**Change in volume per atom, maximum gap near the Fermi level and distance to the site's neighbours of point defects in crystals that contain lead**

The table gives calculated change in volume per atom, maximum gap near the Fermi level and distance to the site's neighbours for 8 point defects in crystals that contain lead. The calculations were done in the unnamed code at the PBEsol level.

```
crystal     crystal structure                      defect  change in volume (%)  max. gap near the Fermi level (eV)  mean distance to neighbours (Å)
Si5PbN8                  R-3m   O-doped, cell of 28 atoms                13.686                                 0.5                             2.15
Pb3SeS2                I4/mmm   I-doped, cell of 30 atoms                 2.019                                 0.3                             3.23
Pb2TeSe                  R-3m   I-doped, cell of 28 atoms                 1.922                                 0.5                             3.35
MgPbO3                    R3c                    12.5% Ag                 1.888                                 0.9                             2.24
Pb2SeS                   R-3m  In-doped, cell of 28 atoms                -1.240                                 0.5                             2.87
Pb5Te2Se2S                R3m  As-doped, cell of 30 atoms                -1.847                                 0.2                             2.97
WPb2O5                   C2/m   V-doped, cell of 32 atoms                -4.395                                 2.7                             1.72
Pb3O4                    Pbam  Al-doped, cell of 28 atoms                -5.934                                 0.6                             2.00
```

The distance to the site's neighbours ranges from 1.72 Å for V-doped WPb2O5 up to 3.35 Å for I-doped Pb2TeSe. Most of the time, the crystals whose maximum gap near the Fermi level is larger are the ones whose distance to the site's neighbours is smaller. This does not hold for I-doped Pb2TeSe and As-doped Pb5Te2Se2S, though: the maximum gap near the Fermi level of I-doped Pb2TeSe is larger (0.5 eV compared with 0.2 eV), yet its distance to the site's neighbours is larger than that of As-doped Pb5Te2Se2S (3.35 Å compared with 2.97 Å). The 4 crystals that contain selenium have a mean distance to the site's neighbours of 3.10 Å, compared with 2.03 Å for the others.